**Results for crystals that contain oxygen: net spin moments per atom**

Using VASP with PBEsol, I calculated the net spin moments per atom of 11 crystals that contain oxygen, as listed below. All structures had been relaxed with PBE first, and the calculations here were done on those. The mean atomic mass was derived from the formula rather than from the runs.

```
crystal            net moment per atom (μB)  mean atomic mass (u)
VO2 (P2_1/c)                          0.334                  27.6
VO2 (rutile)                          0.334                  27.6
FeO2 (Fd-3m)                          0.667                  29.3
CuO2 (Fd-3m)                          0.331                  31.8
CrGa2O4 (spinel)                      0.000                  36.5
TiCo2WO8 (Amm2)                       0.638                  39.8
MoO2 (P4_2/mnm)                       0.654                  42.6
La2FeCoO6 (Fm-3m)                     0.502                  48.9
SrCaIr2O6 (Amm2)                      0.027                  60.8
La2MoN2O2 (P-6m2)                     0.148                  62.0
VTeO (Cmmm)                           0.464                  64.8
```

The net spin moment per atom ranged from 0.000 μB for CrGa2O4 up to 0.667 μB for FeO2. In this table the mean atomic mass and the net spin moment per atom showed no clear relation.